A table of band gaps for crystals that contain antimony

Here we have calculated the band gaps for 8 crystals that contain antimony, using HSE03 as the method and VASP 6.6.1 as the program, and collected the results in a table. Before these calculations, the crystal structures had already been relaxed with a different method, PBEsol. We should keep in mind that the mean atomic mass is fixed by the formula and is therefore not a calculated result.

```json
[
  {"crystal": "Li3Sb (Fm-3m)", "mean atomic mass (u)": 35.6, "band gap (eV)": 1.1},
  {"crystal": "LiSbS2 (C2/c)", "mean atomic mass (u)": 48.2, "band gap (eV)": 0.0},
  {"crystal": "Ca3SbN (Pm-3m)", "mean atomic mass (u)": 51.2, "band gap (eV)": 0.9},
  {"crystal": "KNa2Sb (Heusler)", "mean atomic mass (u)": 51.7, "band gap (eV)": 1.4},
  {"crystal": "TaSbO5 (Pmma)", "mean atomic mass (u)": 54.7, "band gap (eV)": 1.5},
  {"crystal": "Al4Sb3As (Cm)", "mean atomic mass (u)": 68.5, "band gap (eV)": 1.3},
  {"crystal": "GaAlSb2 (Cm)", "mean atomic mass (u)": 85.1, "band gap (eV)": 0.9},
  {"crystal": "AlIn2Sb2N (I-4m2)", "mean atomic mass (u)": 85.7, "band gap (eV)": 0.0}
]
```

Sorting the table by band gap leaves the values of mean atomic mass in no recognisable order, so the two appear unrelated in this set.